Computed elastic constant C12, density, maximum zone-centre phonon frequency without LO shift and transverse speed of sound for a set of crystals that contain tin

This table reports calculated elastic constant C12, density, maximum zone-centre phonon frequency without LO shift and transverse speed of sound for 9 crystals that contain tin. All values come from PBE calculations performed in the unnamed code.

<table>
<tr><th>crystal</th><th>C12 (GPa)</th><th>density (g/cm³)</th><th>max. phonon at Γ, no LO shift (cm⁻¹)</th><th>transverse speed of sound (km/s)</th></tr>
<tr><td>CaSn2PbO6 (P4/mmm)</td><td>84</td><td>7.0</td><td>749</td><td>3.38</td></tr>
<tr><td>Li2SnF6 (P-31m)</td><td>28</td><td>4.0</td><td>531</td><td>2.87</td></tr>
<tr><td>SnS2 (Fd-3m)</td><td>27</td><td>4.1</td><td>304</td><td>2.45</td></tr>
<tr><td>TiSn3S8 (R-3m)</td><td>21</td><td>3.9</td><td>315</td><td>2.45</td></tr>
<tr><td>ScAuSn (half-Heusler)</td><td>69</td><td>8.7</td><td>194</td><td>2.25</td></tr>
<tr><td>NbSn3S8 (R-3m)</td><td>23</td><td>4.0</td><td>328</td><td>2.22</td></tr>
<tr><td>CuAuSn2 (P-3m1)</td><td>67</td><td>9.6</td><td>190</td><td>1.66</td></tr>
<tr><td>AgPtSn2 (P-3m1)</td><td>73</td><td>10.0</td><td>161</td><td>1.51</td></tr>
<tr><td>InAuSn2 (P-3m1)</td><td>37</td><td>8.3</td><td>124</td><td>1.18</td></tr>
</table>

CaSn2PbO6 shows the highest maximum zone-centre phonon frequency without LO shift in the set, 749 cm⁻¹, while the lowest maximum zone-centre phonon frequency without LO shift, 124 cm⁻¹, is found for InAuSn2. In the majority of cases, the crystals of higher maximum zone-centre phonon frequency without LO shift are also those of higher transverse speed of sound.

NbSn3S8 and SnS2 go against this tendency. NbSn3S8 has the higher maximum zone-centre phonon frequency without LO shift of the two (328 cm⁻¹ against 304 cm⁻¹). Yet its transverse speed of sound is lower: 2.22 km/s against 2.45 km/s. Crystals that contain gold, 3 in number, show a mean maximum zone-centre phonon frequency without LO shift of 169 cm⁻¹, while the others show 398 cm⁻¹.